This section collects band gap and effective electron mass for 8 crystals that contain germanium. All values are my own GFN1-xTB results from tblite 0.8.0.

```
crystal           band gap (eV)  electron mass (mₑ)
GeC (P3m1)                 3.02               0.354
Si4GeC5 (Imm2)             2.05               0.415
GeC7 (P-43m)               4.48               0.569
Si2GeN4 (R3m)              2.73               0.599
SiGeC14 (Imm2)             3.15               0.666
Si2GeN4 (Cc)               3.54               0.701
Si8GeSnC10 (R3m)           2.04               0.831
HfSi4GeN8 (I-4)            2.21               1.197
```

The effective electron mass ranges from 0.354 mₑ for GeC to 1.197 mₑ for HfSi4GeN8. For these crystals, effective electron mass and band gap appear unrelated. Mean effective electron mass: 0.567 mₑ for the 5 crystals that contain carbon, 0.832 mₑ for the rest.